The table lists the minimum optical phonon frequency, mean nearest-neighbour distance and minimum direct gap of 11 crystals of three elements, calculated with PBE in CP2K.

| crystal | structure | min. optical phonon at Γ (cm⁻¹) | mean nearest-neighbour distance (Å) | minimum direct gap (eV) |
|---|---|---|---|---|
| NiSi3P4 | I-42m | 143.74 | 2.21 | 0.497 |
| LuScO3 | R32 | 140.57 | 2.14 | 4.371 |
| Ca3SbN | Pm-3m | 105.58 | 2.64 | 0.428 |
| YAl2N3 | P3m1 | 83.92 | 1.96 | 2.667 |
| SrHfS3 | P3m1 | 81.52 | 2.65 | 1.590 |
| LiSbS2 | P-3m1 | 64.12 | 2.75 | 1.157 |
| KLaCl4 | R-3m | 56.05 | 2.94 | 4.761 |
| Cs2SnBr6 | Fm-3m | 22.32 | 2.97 | 1.207 |
| K5ICl4 | P4/mmm | -34.74 | 3.26 | 3.813 |
| GaAl3As4 | Amm2 | -117.22 | 2.49 | 0.980 |
| YTaO4 | Cmmm | -136.68 | 2.03 | 2.764 |

Across the entries, the minimum direct gap and the minimum optical phonon frequency varied without a clear pattern between them. The largest minimum direct gap in the table belonged to KLaCl4 (4.761 eV), the smallest to Ca3SbN (0.428 eV). Negative entries in the phonon table stood for imaginary frequencies, which indicated that the structure was not stable in this form.